# Computed distance to the site's neighbours, change in volume per atom and maximum gap near the Fermi level for a set of point defects in crystals that contain oxygen

I calculated the distance to the site's neighbours, change in volume per atom and maximum gap near the Fermi level of 10 point defects in crystals that contain oxygen with r2SCAN, using the unnamed plane-wave code, and the values are collected below.

\begin{tabular}{lrrrrr}
\hline
crystal & crystal structure & defect & mean distance to neighbours (Å) & change in volume (\%) & max. gap near the Fermi level (eV) \\
\hline
MgAl2O4 & Cmcm & Zn-doped, cell of 70 atoms & 2.0236 & 0.72 & 5.77 \\
CaSb2O6 & P-31m & As-doped, cell of 72 atoms & 1.8577 & -0.87 & 3.65 \\
Ta2O5 & Cmmm & 20\% H & 1.8613 & -7.54 & 2.64 \\
LaCuO2 & R-3m & Se-doped, cell of 32 atoms & 2.0855 & 3.85 & 2.49 \\
PbTiO3 & P4mm & Nb-doped, +2\% biaxial strain in the (001) plane, cell of 40 atoms & 2.0235 & 0.04 & 2.20 \\
YBi2BrO4 & P4/mmm & I-doped, cell of 32 atoms & 3.7267 & 1.75 & 1.82 \\
InGaZnO4 & R3m & Cd-doped, cell of 49 atoms & 2.1723 & 1.29 & 1.67 \\
MgZn5O6 & Cm & Ag-doped, cell of 36 atoms & 2.2150 & 1.61 & 1.19 \\
In2Si2O7 & Fd-3m & As-doped, cell of 44 atoms & 2.3561 & 5.18 & 1.04 \\
WO3 & P4/ncc & 12.5\% In & 2.0600 & 6.18 & 0.98 \\
\hline
\end{tabular}

The maximum gap near the Fermi level and the change in volume per atom tend to run against each other: a larger maximum gap near the Fermi level mostly comes with a smaller change in volume per atom. One exception is Se-doped LaCuO2: its maximum gap near the Fermi level is larger than that of Cd-doped InGaZnO4 (2.49 eV against 1.67 eV), yet its change in volume per atom is larger (3.85 % against 1.29 %). At the top of the range in maximum gap near the Fermi level is Zn-doped MgAl2O4 with 5.77 eV, at the bottom WO3 with 12.5% In with 0.98 eV.